**Point defects in crystals that contain tin: change in volume per atom, distance to the site's neighbours, density of states near the Fermi level and substitution energy**

This table summarises the change in volume per atom, distance to the site's neighbours, density of states near the Fermi level and substitution energy of 9 point defects in crystals that contain tin. The values are not measured but were calculated with PBEsol in VASP 6.6.1.

```
crystal,crystal structure,defect,change in volume (%),mean distance to neighbours (Å),DOS within 0.4 eV of the Fermi level (states/eV per atom),substitution energy (eV)
Zr3Sn,Pm-3n,"Y-doped, cell of 32 atoms",0.967,3.29,1.2,0.269
Nb3Sn,Pm-3n,"Cr-doped, cell of 32 atoms",-0.952,3.02,1.1,0.751
TiCo2Sn,Heusler,"Pd-doped, cell of 32 atoms",1.349,2.67,0.6,0.102
NiCuAgSn,F-43m,"Al-doped, cell of 32 atoms",-1.407,2.57,0.4,-0.432
Ca2SnPCl3,P4/mmm,"S-doped, cell of 28 atoms",0.695,2.91,0.2,-0.986
Si5GeSn2,R3m,"Al-doped, cell of 32 atoms",0.586,2.46,0.1,0.316
Si2GeSnC2,P3m1,"N-doped, cell of 24 atoms",-0.241,2.08,0.1,-1.553
SnGeSiC,R3m,"In-doped, cell of 28 atoms",1.934,2.19,0.1,1.618
SiGeSn,P-3m1,"B-doped, cell of 24 atoms",-3.702,2.18,0.1,1.247
```

- Within this set, the largest distance to the site's neighbours belongs to Y-doped Zr3Sn (3.29 Å), while the smallest distance to the site's neighbours is found for N-doped Si2GeSnC2 (2.08 Å).
- In general, the density of states near the Fermi level increases with the distance to the site's neighbours, although the correspondence is not strict.
- S-doped Ca2SnPCl3 departs from this trend. Its distance to the site's neighbours is larger than that of Pd-doped TiCo2Sn (2.91 Å against 2.67 Å), yet its density of states near the Fermi level is lower (0.2 states/eV per atom against 0.6 states/eV per atom).
- A mean distance to the site's neighbours of 2.23 Å is found for the 4 crystals that contain germanium, as against 2.89 Å for the rest of the table.

Defect energies are reported for neutral defects, with atoms exchanged against the pure elements.